# Data on degree of spin polarisation near the Fermi level, net spin moment per atom and density of states near the Fermi level for crystals that contain nickel

For 17 crystals that contain nickel, the table reports degree of spin polarisation near the Fermi level, net spin moment per atom and density of states near the Fermi level. All entries come from WC calculations run in FLEUR. Structures used here were relaxed beforehand with PBEsol.

\begin{tabular}{lrrrr}
\hline
crystal & structure & degree of spin polarisation (\%) & net moment per atom (μB) & DOS within 0.2 eV of the Fermi level (states/eV per atom) \\
\hline
NiPt2RuSi4 & Pm & 0.3 & 0.027 & 0.354 \\
Ni2Pd & P6\_3/mmc & 70.8 & 0.503 & 1.983 \\
MnCoNiPd & Pmm2 & 35.3 & 1.532 & 0.863 \\
MnFeNi2 & Pmmm & 40.1 & 1.200 & 1.242 \\
CoNiSi2 & Pmm2 & 23.6 & 0.066 & 0.382 \\
Ni2Pd & Immm & 80.3 & 0.554 & 1.595 \\
VNiAs2 & Pmn2\_1 & 31.9 & 0.213 & 0.642 \\
MnAlNiIr & Pmmm & 11.0 & 1.080 & 0.428 \\
Fe2Ni2Pt3Rh & Cmmm & 26.6 & 1.173 & 0.815 \\
FeNiPdPt & Pmmm & 53.1 & 1.145 & 0.861 \\
AlCoNiCu & I-4m2 & 62.4 & 0.224 & 1.215 \\
MnInNiRh & Pmmm & 6.5 & 1.137 & 0.409 \\
FeCoNi & I4mm & 64.2 & 1.580 & 1.136 \\
MnNi2Pt & Pmmm & 19.6 & 0.947 & 1.422 \\
MnCo4Ni3 & P-4m2 & 24.3 & 1.380 & 0.984 \\
Ni7Pt & C2/m & 74.6 & 0.594 & 1.562 \\
Al3CoNiRh & P3m1 & 3.3 & 0.088 & 0.629 \\
\hline
\end{tabular}

Among all entries, Ni2Pd (P6_3/mmc) shows the highest density of states near the Fermi level (1.983 states/eV per atom) and NiPt2RuSi4 the lowest (0.354 states/eV per atom). Sorting by density of states near the Fermi level shows a tendency: the higher the density of states near the Fermi level, the higher the degree of spin polarisation near the Fermi level, with some departures. MnNi2Pt and FeNiPdPt run against this tendency: MnNi2Pt has the higher density of states near the Fermi level of the two (1.422 states/eV per atom against 0.861 states/eV per atom), yet its degree of spin polarisation near the Fermi level is lower (19.6 % against 53.1 %). Averaged over the 4 crystals that contain palladium, the density of states near the Fermi level is 1.325 states/eV per atom. For the rest, it is 0.863 states/eV per atom.

Calculations of this kind do not show whether all of these crystals can be made. Some exist only on paper.